The table lists the calculated formation energy and band gap of 11 crystals that contain zirconium. All values were obtained with r2SCAN+D3(BJ) in the unnamed plane-wave code.

<table>
<tr><th>crystal</th><th>formation energy (eV/atom)</th><th>band gap (eV)</th></tr>
<tr><td>ZrTe2 (Cmce)</td><td>-1.0471</td><td>0.000</td></tr>
<tr><td>LiZrTa (P6_3/mmc)</td><td>0.3861</td><td>0.000</td></tr>
<tr><td>Zr3O2 (R-3c)</td><td>-2.3440</td><td>0.000</td></tr>
<tr><td>Zr2Se3S (P-3m1)</td><td>-1.4731</td><td>0.148</td></tr>
<tr><td>Zr3TiSe4S4 (Cm)</td><td>-1.6384</td><td>0.513</td></tr>
<tr><td>ZrHfTi2S8 (P-1)</td><td>-1.7168</td><td>0.553</td></tr>
<tr><td>Zr3TiSe8 (Pmm2)</td><td>-1.3672</td><td>0.610</td></tr>
<tr><td>ZrSe2 (P4_2/nmc)</td><td>-1.3027</td><td>0.752</td></tr>
<tr><td>ZrTiZn2O6 (C2/m)</td><td>-2.6923</td><td>2.660</td></tr>
<tr><td>ZrTiGe2O8 (C222)</td><td>-2.5972</td><td>3.196</td></tr>
<tr><td>BaCaZr2O6 (Imm2)</td><td>-3.6016</td><td>4.287</td></tr>
</table>

Averaged over the 4 crystals that contain oxygen, the band gap is 2.536 eV. For the remaining crystals it is 0.368 eV. As a tendency, the crystals with the higher formation energies have the smaller band gaps. The tendency does not hold for ZrSe2 compared with Zr3O2. Although the formation energy of ZrSe2 is higher, at -1.3027 eV/atom against -2.3440 eV/atom, its band gap of 0.752 eV is larger than the 0.000 eV of Zr3O2.